### Point defects in crystals that contain phosphorus and their calculated distance to the site's neighbours and maximum gap near the Fermi level

Calculated values of the distance to the site's neighbours and maximum gap near the Fermi level for 14 point defects in crystals that contain phosphorus are summarized below. The calculations used r2SCAN as implemented in GPAW 26.7.0.

\begin{tabular}{lrrrr}
\hline
crystal & crystal structure & defect & mean distance to neighbours (Å) & max. gap near the Fermi level (eV) \\
\hline
B2PN & P-4m2 & 6.25\% Si & 1.97 & 0.220 \\
B3AsP2 & Imm2 & S-doped, cell of 30 atoms & 2.02 & 1.342 \\
B6P5N & Cm & 20\% S & 2.02 & 0.798 \\
GaAlP2 & Cm & 25\% Ni & 2.22 & 1.086 \\
CdP2 & I4\_122 & Si-doped, cell of 24 atoms & 2.27 & 0.935 \\
Al3Ga3PN5 & P1 & 6.67\% S & 2.34 & 2.009 \\
GaBP2 & R3m & 14.3\% Cd & 2.41 & 0.539 \\
Al3As2P & Cm & Mg-doped, cell of 36 atoms & 2.54 & 1.815 \\
Al2AsP & Cm & Sn-doped, cell of 36 atoms & 2.57 & 1.780 \\
SrZn2P2 & P-3m1 & Au-doped, cell of 30 atoms & 2.58 & 0.900 \\
AlGeP & P3m1 & Pb-doped, cell of 24 atoms & 2.60 & 0.462 \\
Na3AlP2 & Ibam & 12.5\% Te & 2.84 & 1.799 \\
Y2CdP2Br2 & R3m & 25\% Se & 2.86 & 0.624 \\
Na3P & P6\_3/mmc & Te-doped, cell of 24 atoms & 3.25 & 0.710 \\
\hline
\end{tabular}

Of all entries, Te-doped Na3P shows the largest distance to the site's neighbours and B2PN with 6.25% Si the smallest, at 3.25 Å and 1.97 Å respectively. No systematic connection between the distance to the site's neighbours and the maximum gap near the Fermi level is apparent in these results. For Sn-doped Al2AsP and Pb-doped AlGeP, the distance to the site's neighbours is nearly the same, 2.57 Å and 2.60 Å, whereas the maximum gap near the Fermi level differs clearly, 1.780 eV compared with 0.462 eV.